**Density of states near the Fermi level, formation energy and volume per atom of crystals that contain silicon**

The values below are calculated, not measured. They give the density of states near the Fermi level, formation energy and volume per atom of 9 crystals that contain silicon, from OFR2 runs in VASP. The mean atomic mass comes from the formula alone, not from the calculations.

```
crystal      structure  DOS within 0.2 eV of the Fermi level (states/eV per atom)  mean atomic mass (u)  formation energy (eV/atom)  volume per atom (Å³)
BaAuSi2Ge         I4mm                                                        0.2                    93                      -0.418                  21.0
Zr3Ti3SiGe2      P-62m                                                        0.6                    66                      -0.822                  17.7
HfMoSi            Ima2                                                        0.6                   101                      -0.538                  16.1
Ti3Ta3SiGe2      P-62m                                                        0.8                    96                      -0.538                  15.8
PdPtSiGe        Pmn2_1                                                        0.3                   101                      -0.543                  15.5
WMoSi2Ge2         Amm2                                                        0.1                    80                      -0.173                  14.1
Re3Si            Pm-3n                                                        0.9                   147                       0.250                  14.1
CoNiRuSi6         P3m1                                                        0.3                    43                      -0.378                  13.4
Fe2Ni2Pd5Si     P4/mmm                                                        1.0                    79                      -0.053                  13.1
```

The table shows a trend. When the volume per atom is larger, the formation energy is mostly lower. Compare BaAuSi2Ge and PdPtSiGe: volume per atom 21.0 Å³ and 15.5 Å³, formation energy -0.418 eV/atom and -0.543 eV/atom. Here the crystal with the larger volume per atom has the higher formation energy, against the trend.